## Computed density, volume per atom and density of states near the Fermi level for crystals of three elements

For 7 crystals of three elements, the density, volume per atom and density of states near the Fermi level come from calculations with vdW-DF-cx in SIESTA. The table collects them. The calculations do not give the mean atomic mass. It is derived from the formula of each crystal.

```
crystal                    density (g/cm³)  volume per atom (Å³)  DOS within 0.2 eV of the Fermi level (states/eV per atom)  mean atomic mass (u)
LiGaGe (half-Heusler)                 4.51                 18.31                                                      0.028                    50
CsNbS3 (cubic perovskite)             4.55                 23.49                                                      0.414                    64
LiInGe (half-Heusler)                 5.01                 21.49                                                      0.035                    65
PdWSe4 (P2/m)                         7.90                 21.23                                                      0.586                   101
BaInH3 (cubic perovskite)             5.37                 15.77                                                      0.362                    51
NbTeSe (P6_3mc)                       6.74                 24.59                                                      1.031                   100
TaMoS4 (Pm)                           6.26                 17.92                                                      0.453                    68
```

The highest density of states near the Fermi level belongs to NbTeSe, at 1.031 states/eV per atom. The lowest belongs to LiGaGe, at 0.028 states/eV per atom. As a tendency, the density of states near the Fermi level is higher in crystals whose mean atomic mass is higher.

LiInGe and CsNbS3 go against this. LiInGe has a higher mean atomic mass (65 u against 64 u), yet its density of states near the Fermi level is lower (0.035 states/eV per atom against 0.414 states/eV per atom). PdWSe4 and NbTeSe have nearly the same mean atomic mass, 101 u and 100 u. Their densities of states near the Fermi level differ clearly, with 0.586 states/eV per atom against 1.031 states/eV per atom.